The rows hold 10 crystals that contain sulfur. Their effective electron mass and minimum direct gap are calculated values, obtained with PBE in Quantum ESPRESSO. Before these calculations, each structure was relaxed with PBEsol. The mean atomic mass was not computed. It is read off the chemical formula.

| crystal | electron mass (mₑ) | minimum direct gap (eV) | mean atomic mass (u) |
|---|---|---|---|
| Pb3TeSeS (I4mm) | 0.432 | 0.399 | 143 |
| Cd2SeS (P3m1) | 0.093 | 0.746 | 84 |
| ZnCdHgS3 (P3m1) | 0.083 | 0.551 | 79 |
| CdS (P6_3mc) | 0.127 | 1.161 | 72 |
| BaZrS3 (Pnma) | 0.284 | 0.986 | 65 |
| CsInP2S6 (Imm2) | 0.780 | 1.646 | 50 |
| ZrSO (P2_13) | 0.958 | 3.110 | 46 |
| RbLiS2 (P3m1) | 0.717 | 1.454 | 39 |
| NaLiS2 (P3m1) | 0.513 | 1.212 | 24 |
| MgSO4 (I-4) | 0.606 | 5.670 | 20 |

At the top for minimum direct gap stands MgSO4, with 5.670 eV. At the bottom stands Pb3TeSeS, with 0.399 eV. Minimum direct gap and mean atomic mass run in opposite directions, as a rule. A larger minimum direct gap mostly comes with a lower mean atomic mass. CsInP2S6 breaks the tendency. With 1.646 eV, its minimum direct gap is larger than the 1.212 eV of NaLiS2. Its mean atomic mass of 50 u is higher than the 24 u of NaLiS2.